The table lists minimum optical phonon frequency and longitudinal speed of sound for 15 crystals of space group Cm. All values were calculated with Stillinger-Weber in LAMMPS.

```json
[
  {"crystal": "ZnCd6S7", "min. optical phonon at Γ (cm⁻¹)": 82.72, "longitudinal speed of sound (km/s)": 4.897},
  {"crystal": "Zn3HgTe2SeS", "min. optical phonon at Γ (cm⁻¹)": 77.27, "longitudinal speed of sound (km/s)": 4.094},
  {"crystal": "ZnCd3Se4", "min. optical phonon at Γ (cm⁻¹)": 74.82, "longitudinal speed of sound (km/s)": 4.196},
  {"crystal": "Cd4TeS3", "min. optical phonon at Γ (cm⁻¹)": 74.38, "longitudinal speed of sound (km/s)": 4.405},
  {"crystal": "Zn2Cd3TeSe4", "min. optical phonon at Γ (cm⁻¹)": 71.65, "longitudinal speed of sound (km/s)": 4.142},
  {"crystal": "Cd4Te2SeS", "min. optical phonon at Γ (cm⁻¹)": 63.32, "longitudinal speed of sound (km/s)": 3.803},
  {"crystal": "Cd3HgTeS3", "min. optical phonon at Γ (cm⁻¹)": 59.84, "longitudinal speed of sound (km/s)": 4.065},
  {"crystal": "Zn5HgTe6", "min. optical phonon at Γ (cm⁻¹)": 53.31, "longitudinal speed of sound (km/s)": 3.566},
  {"crystal": "Hg5SeS4", "min. optical phonon at Γ (cm⁻¹)": 53.09, "longitudinal speed of sound (km/s)": 3.492},
  {"crystal": "ZnCd2Te3", "min. optical phonon at Γ (cm⁻¹)": 45.75, "longitudinal speed of sound (km/s)": 3.563},
  {"crystal": "Zn4Hg4Se3S5", "min. optical phonon at Γ (cm⁻¹)": 43.20, "longitudinal speed of sound (km/s)": 4.000},
  {"crystal": "Hg5Te4Se", "min. optical phonon at Γ (cm⁻¹)": 41.30, "longitudinal speed of sound (km/s)": 2.808},
  {"crystal": "Cd2Hg6SeS7", "min. optical phonon at Γ (cm⁻¹)": 39.41, "longitudinal speed of sound (km/s)": 3.768},
  {"crystal": "Zn3Cd5Te8", "min. optical phonon at Γ (cm⁻¹)": 37.34, "longitudinal speed of sound (km/s)": 3.562},
  {"crystal": "Zn3CdHg2Te6", "min. optical phonon at Γ (cm⁻¹)": 36.69, "longitudinal speed of sound (km/s)": 3.341}
]
```

Of all entries, ZnCd6S7 has the highest minimum optical phonon frequency (82.72 cm⁻¹). Zn3CdHg2Te6 has the lowest (36.69 cm⁻¹). The longitudinal speed of sound and the minimum optical phonon frequency tend to rise together. One exception involves Cd2Hg6SeS7 and Hg5SeS4. Of the two, Cd2Hg6SeS7 has the higher longitudinal speed of sound, 3.768 km/s to 3.492 km/s. Its minimum optical phonon frequency, at 39.41 cm⁻¹, is lower than the 53.09 cm⁻¹ of Hg5SeS4. Zn4Hg4Se3S5 and Zn5HgTe6 are another exception. Zn4Hg4Se3S5 has the higher longitudinal speed of sound, at 4.000 km/s against 3.566 km/s. Yet its minimum optical phonon frequency is lower, at 43.20 cm⁻¹ against 53.31 cm⁻¹.